Films that contain carbon: work function and mean nearest-neighbour distance

The table below lists work function and mean nearest-neighbour distance for 10 films that contain carbon. All values were calculated at the r2SCAN level with VASP 6.6.1.

```
crystal,crystal structure,film,work function (eV),mean nearest-neighbour distance (Å)
GeC5(11-20),P3m1,4.1 Å,5.3,1.526
Ta2NbCN2(010),Amm2,4.6 Å,4.5,2.001
TiMoC(100),I-4m2,4.2 Å,3.9,2.052
Sc2CO(10-10),R-3m,4.6 Å,3.8,2.072
Ta2W2CN3(100),Imm2,4.4 Å,4.3,2.073
Hf3V2C5(001),–,"12 Å, V at the surface",4.5,2.112
HfTi2CN2(010),Immm,4.4 Å,2.5,2.114
HfTa2C3(010),Immm,6.7 Å,3.3,2.187
ZrTa2C3(001),I4/mmm,6.8 Å,3.6,2.200
Y2C(11-20),R-3m,5.3 Å,3.0,2.312
```

- The work function and the mean nearest-neighbour distance broadly move in opposite directions: a larger work function usually comes with a smaller mean nearest-neighbour distance.
- The tendency does not hold for Hf3V2C5(001) compared with TiMoC(100). With a larger work function (4.5 eV, against 3.9 eV for TiMoC(100)), Hf3V2C5(001) has a larger mean nearest-neighbour distance, 2.112 Å against 2.052 Å.
- A further exception is ZrTa2C3(001). Its work function is larger than that of HfTi2CN2(010) (3.6 eV against 2.5 eV), yet its mean nearest-neighbour distance is larger (2.200 Å against 2.114 Å).